For 11 point defects in crystals that contain bismuth, the substitution energy and distance to the site's neighbours were calculated with SevenNet-0, using SevenNet 0.13.0. The results are gathered in the table below.

| crystal | crystal structure | defect | substitution energy (eV) | mean distance to neighbours (Å) |
|---|---|---|---|---|
| NbSi2BiO8 | I-4m2 | N-doped, cell of 36 atoms | 3.57 | 1.75 |
| Li3Bi | Fm-3m | Pb-doped, cell of 32 atoms | 1.44 | 3.17 |
| YbBiSb | Amm2 | Si-doped, cell of 36 atoms | 1.03 | 3.51 |
| Na2BiSbO4 | C2 | Cl-doped, cell of 32 atoms | 0.70 | 2.77 |
| LuBi2ClO4 | P4/mmm | Br-doped, cell of 32 atoms | 0.33 | 3.65 |
| AgBiTe2 | R-3m | I-doped, cell of 28 atoms | −0.29 | 3.27 |
| ScBiSb2Te3Se3 | – | Sn-doped, sheet, cell of 20 atoms | −0.33 | 3.08 |
| FeBi2 | I4/mcm | Sn-doped, cell of 24 atoms | −0.41 | 3.34 |
| Bi3SbTe3Se3 | – | Br-doped, sheet, cell of 20 atoms | −0.54 | 3.09 |
| Bi4Te3S3 | – | I-doped, sheet, cell of 20 atoms | −0.59 | 3.25 |
| BiSbTe2Se | – | Mg-doped, sheet, cell of 20 atoms | −1.07 | 2.91 |

Knowing the distance to the site's neighbours of a crystal here tells us little about its substitution energy. The 3 crystals that contain oxygen have a mean distance to the site's neighbours of 2.72 Å, while the others average 3.20 Å. Of all the crystals listed, Br-doped LuBi2ClO4 has the largest distance to the site's neighbours, at 3.65 Å. The smallest distance to the site's neighbours belongs to N-doped NbSi2BiO8, at 1.75 Å. All defects here carry no charge. Their energies are given for atoms exchanged with the pure elements.